Computed minimum direct gap and effective hole mass of crystals of space group Pm

For 9 crystals of space group Pm, the table gives the minimum direct gap and effective hole mass that VASP yields at the PBEsol level.

| crystal | minimum direct gap (eV) | hole mass (mₑ) |
|---|---|---|
| Zn2Cd2TeSe3 | 0.683 | 0.2 |
| Zn4Te3Se | 0.805 | 0.2 |
| Mg2Zn2TeSe3 | 1.366 | 0.3 |
| Mg3Cd3Te4S2 | 0.777 | 0.3 |
| Al5Ga2InAs6P2 | 1.185 | 0.3 |
| Ga3AlN4 | 2.384 | 0.6 |
| NaCuH2S2 | 1.499 | 0.6 |
| Al2BAsN4 | 2.352 | 1.1 |
| NbVO5 | 1.392 | 2.0 |

The minimum direct gap reaches its maximum for Ga3AlN4 (2.384 eV) and its minimum for Zn2Cd2TeSe3 (0.683 eV). Where the minimum direct gap is larger, the effective hole mass is usually larger too. Ga3AlN4 and NbVO5 run against this tendency: Ga3AlN4 has the larger minimum direct gap of the two (2.384 eV against 1.392 eV), yet its effective hole mass, 0.6 mₑ, is smaller than that of NbVO5, 2.0 mₑ. Splitting the table, we find a mean minimum direct gap of 1.974 eV for the 3 crystals that contain aluminium and of 1.087 eV for all others.